Crystals that contain manganese: calculated net spin moment per atom, formation energy and density

Calculated values of the net spin moment per atom, formation energy and density are presented for 10 crystals that contain manganese. The calculations were carried out with VASP at the PBEsol level.

```
crystal             net moment per atom (μB)  formation energy (eV/atom)  density (g/cm³)
MnAgPtPb (P-43m)                         1.1                       0.131            13.00
MnNi7 (Cmmm)                             0.9                      −0.031             9.12
MnGaFe2 (Heusler)                        0.0                      −0.137             8.90
MnPdSb (I-4m2)                           0.0                      −0.165             8.14
Ca2ScMnBi4 (P-4m2)                       0.5                      −0.458             7.64
Ba3Sr3Mn2N6 (P-6)                        0.1                      −0.795             5.00
MnAg2F4 (I4/mmm)                         0.0                      −1.416             5.69
TaNbMnO6 (P4_2nm)                        0.6                      −2.548             6.79
CaLaMn2O6 (Fm-3m)                        0.7                      −2.574             5.86
La2MnO4 (I4/mmm)                         0.5                      −2.853             7.12
```

On the whole, the data show a positive tendency, with a higher density mostly found alongside a higher formation energy. Comparing Ba3Sr3Mn2N6 with La2MnO4 illustrates a departure from the trend. With a formation energy of −0.795 eV/atom against −2.853 eV/atom, Ba3Sr3Mn2N6 might be expected to follow the pattern, yet its density of 5.00 g/cm³ is lower than the 7.12 g/cm³ found for La2MnO4.